A table of formation energy and volume per atom for crystals that contain nitrogen

The table below lists the formation energy and volume per atom of 19 crystals that contain nitrogen, all calculated with r2SCAN in the unnamed code.

```
crystal	structure	formation energy (eV/atom)	volume per atom (Å³)
YSc2N3	I4/mmm	-2.051	12.6
HfTiN2	R-3m	-1.894	10.6
Zr4CN3	Cmmm	-1.764	12.3
Hf2CN	C2/m	-1.586	12.1
Zr2CN	C2/m	-1.561	12.6
HfNbN2	Ama2	-1.560	11.1
ZrNb5N6	P-6m2	-1.395	10.9
HfTaNb4N6	Amm2	-1.378	10.8
ScAlAsN	P3m1	-1.224	18.0
Sc6In2CN	Fm-3m	-1.085	18.2
Y3Ga2InN6	P3m1	-0.959	15.5
Al2GaInN4	P1	-0.946	11.8
Zr2TiN	P6_3/mmc	-0.928	16.8
HfNbMo2N4	P3m1	-0.863	10.6
InAlN2	P-3m1	-0.575	12.6
Zr3Mo3C2N4	P-3m1	-0.494	11.6
YIn4N5	I4/mmm	-0.327	13.1
ZnMoN2	P-6m2	-0.074	10.0
LiPbN	P4_2/mmc	0.193	16.9
```

A quick scan shows that the volume per atom ranges from 10.0 Å³ for ZnMoN2 up to 18.2 Å³ for Sc6In2CN. Within this table, knowing the formation energy of a crystal does not help to predict its volume per atom in any clear way. Two crystals, Y3Ga2InN6 and Al2GaInN4, have nearly equal formation energy (-0.959 eV/atom, -0.946 eV/atom). Their volume per atom, on the other hand, is clearly different: 15.5 Å³ compared with 11.8 Å³. The 3 crystals that contain scandium have a mean volume per atom of 16.3 Å³. For the others, the mean is 12.5 Å³. These results do not tell us which of the crystals can be made. Some of them have only ever existed on paper.